## Computed change in volume per atom, maximum atomic spin moment, distance to the site's neighbours and maximum gap near the Fermi level for point defects in crystals that contain iodine

Using VASP, I obtained the change in volume per atom, maximum atomic spin moment, distance to the site's neighbours and maximum gap near the Fermi level of 8 point defects in crystals that contain iodine at the PBEsol level. These calculated values are listed in the table.

```
crystal      crystal structure                                            defect  change in volume (%)  max. spin moment of an atom (μB)  mean distance to neighbours (Å)  max. gap near the Fermi level (eV)
KI                        Immm  25% Te, −2.25% biaxial strain in the (110) plane                   0.7                              0.41                           3.4948                                3.03
RbKIBr                  P4/mmm                         S-doped, cell of 32 atoms                  -1.7                              0.49                           3.3286                                3.31
SrLi4Se2I2              P4/mmm                        Te-doped, cell of 36 atoms                  -0.2                              0.30                           3.2775                                1.96
NaI                  rock salt                                            25% Te                  -0.7                              0.39                           3.1887                                2.90
Cu3AgI4                  P-43m                        Cd-doped, cell of 32 atoms                   2.0                              0.23                           2.9661                                0.77
Sr2IN                     R-3m                         C-doped, cell of 28 atoms                   1.4                              0.31                           2.7264                                0.93
CrH12IN4Cl2               C2/m                        Br-doped, cell of 40 atoms                   0.9                              2.85                           2.3656                                2.14
ZnI2O6                    P2_1                                          12.5% Si                  -3.6                              0.17                           1.6323                                2.42
```

I find the largest change in volume per atom for Cd-doped Cu3AgI4 (2.0 %) and the smallest change in volume per atom for ZnI2O6 with 12.5% Si (-3.6 %). The maximum gap near the Fermi level and the change in volume per atom broadly run against each other in this table. A larger maximum gap near the Fermi level usually comes with a smaller change in volume per atom. The trend breaks down for KI with 25% Te relative to ZnI2O6 with 12.5% Si. Its maximum gap near the Fermi level is larger, at 3.03 eV against 2.42 eV, but its change in volume per atom is larger, at 0.7 % against -3.6 %.